## Calculated band gap and effective electron mass of crystals that contain germanium

The table lists the band gap and effective electron mass of 12 crystals that contain germanium, calculated with PW91 in SIESTA 5.4.2. All calculations use structures relaxed earlier with PBEsol. The mean atomic mass is not calculated but follows from the formula.

| crystal | structure | mean atomic mass (u) | band gap (eV) | electron mass (mₑ) |
|---|---|---|---|---|
| HfSiGeO6 | P1 | 41.69 | 4.516 | 0.613 |
| SiGe4SnN8 | R3m | 39.24 | 1.542 | 0.508 |
| HfGeO4 | P-42_1m | 52.52 | 2.437 | 0.429 |
| Mg2ZrGeO6 | Pmm2 | 30.85 | 2.516 | 0.402 |
| AlAgGe2O6 | R-3 | 37.61 | 1.937 | 0.359 |
| In2SiGeO7 | Cm | 40.21 | 2.463 | 0.298 |
| SiGe3O8 | P2/m | 31.16 | 1.877 | 0.287 |
| SiGe | Imm2 | 50.36 | 0.467 | 0.255 |
| SiGe2SnO8 | Imm2 | 35.00 | 1.564 | 0.247 |
| Si7Ge5 | P3m1 | 46.65 | 0.375 | 0.244 |
| SiGe3Sn2N8 | Pm | 42.53 | 1.402 | 0.228 |
| Ge3Sn3N8 | P-6 | 49.01 | 0.797 | 0.167 |

Crystals with a larger band gap mostly have a larger effective electron mass. In2SiGeO7 and SiGe4SnN8 run against the tendency. In2SiGeO7 has the larger band gap, 2.463 eV against 1.542 eV, yet the smaller effective electron mass, 0.298 mₑ against 0.508 mₑ.

Another exception concerns SiGe3Sn2N8, whose band gap of 1.402 eV is larger than the 0.467 eV of SiGe, but whose effective electron mass of 0.228 mₑ is smaller than the 0.255 mₑ of SiGe. The band gap of SiGe4SnN8 (1.542 eV) nearly matches that of SiGe2SnO8 (1.564 eV), while the effective electron mass differs clearly, 0.508 mₑ against 0.247 mₑ. Averaged over the 7 crystals that contain oxygen, the band gap is 2.473 eV. Over the others it is 0.917 eV.